The table below lists the band gaps of 6 crystals of space group I-4, calculated with PBEsol in SIESTA. Note the two steps: the structures were relaxed with LDA, and the properties were calculated afterwards with a different method. The mean atomic mass follows from the formula of each crystal, so it is not a calculated result.

```
crystal     mean atomic mass (u)  band gap (eV)
Pd3Sb                     110.25            0.0
Pd3As                      98.55            0.0
Pd3P                       87.56            0.0
SrHfTiPbO6                 61.72            2.5
SiGeSn2O8                  38.84            1.8
SrCaZrTiO6                 36.28            2.9
```

If you split the table into the 3 crystals that contain palladium and the rest, the mean band gap is 0.0 eV for the first group and 2.4 eV for the second. Crystals with a higher mean atomic mass tend to have a smaller band gap. One exception is SrHfTiPbO6, whose mean atomic mass of 61.72 u is higher than the 38.84 u of SiGeSn2O8, whilst its band gap, 2.5 eV, is larger than 1.8 eV.

Measured band gaps are usually larger than those calculated with PBEsol.